Young's modulus and Poisson's ratio of crystals of space group Cmmm

I ran PBE calculations in SIESTA 5.4.2 for 11 crystals of space group Cmmm. The table gives their Young's modulus and Poisson's ratio. The mean atomic mass is not a result of the calculations. It follows from the formula.

```
crystal  mean atomic mass (u)  Young's modulus (GPa)  Poisson's ratio
InAg2Sn                112.32                     17            0.456
Li5Mg3                  13.45                     28            0.293
Al2Co                   37.63                    168            0.312
GeSn3O8                 46.40                    192            0.300
Ni5Si3                  47.21                    197            0.337
TaSi                   104.52                    228            0.287
Zr3GeO8                 39.52                    243            0.286
HfGeO4                  52.52                    260            0.278
NbAlO4                  30.65                    279            0.270
NbWO4                   56.79                    311            0.300
Sc3AlN4                 27.23                    360            0.204
```

Crystals with a higher Poisson's ratio mostly have a lower Young's modulus. It is a tendency, not a strict rule. Ni5Si3 is one case that doesn't fit. Its Poisson's ratio of 0.337 is higher than the 0.293 of Li5Mg3. Its Young's modulus of 197 GPa is higher than the 28 GPa of Li5Mg3.